Below are the maximum shift of a host atom, maximum gap near the Fermi level and outward shift of the neighbours of 10 oxygen vacancies. The values are results of r2SCAN calculations carried out with VASP 6.6.1.

| crystal | crystal structure | defect | max. shift of a host atom (Å) | max. gap near the Fermi level (eV) | mean outward shift of neighbours (Å) |
|---|---|---|---|---|---|
| Sr2PdO3 | Immm | O vacancy (next to 2 Pd), cell of 29 atoms | 0.28 | 0.6 | -0.28 |
| Zr3SiO8 | P-43m | O vacancy (4-fold site), cell of 47 atoms | 0.17 | 2.4 | -0.17 |
| CsSbP2O8 | P-3 | O vacancy (4-fold site), cell of 35 atoms | 0.12 | 3.3 | -0.12 |
| Sc2TaNbO8 | P2 | O vacancy (site 4 of 4), cell of 23 atoms | 0.06 | 3.0 | -0.01 |
| Si3SnO8 | Cmmm | O vacancy (next to 3 Si), cell of 23 atoms | 0.14 | 2.8 | 0.00 |
| Mg5ZnO6 | P-6m2 | O vacancy (site 2 of 4), cell of 35 atoms | 0.07 | 1.7 | 0.02 |
| LaYO3 | P3m1 | O vacancy (12-fold site), cell of 29 atoms | 0.08 | 3.0 | 0.03 |
| LiNbO2 | P6_3/mmc | O vacancy, cell of 31 atoms | 0.07 | 1.3 | 0.03 |
| SrSiO3 | cubic perovskite | O vacancy, cell of 39 atoms | 0.04 | 1.6 | 0.04 |
| SrZrTeO6 | P312 | O vacancy, cell of 26 atoms | 0.36 | 2.6 | 0.07 |

The largest maximum gap near the Fermi level in the table is that of the O vacancy in CsSbP2O8, 3.3 eV, and the smallest is that of the O vacancy in Sr2PdO3, 0.6 eV. No clear relation between the outward shift of the neighbours and the maximum gap near the Fermi level can be seen in this table. The mean maximum gap near the Fermi level is 1.6 eV for the 3 crystals that contain strontium and 2.5 eV for all other crystals in the table.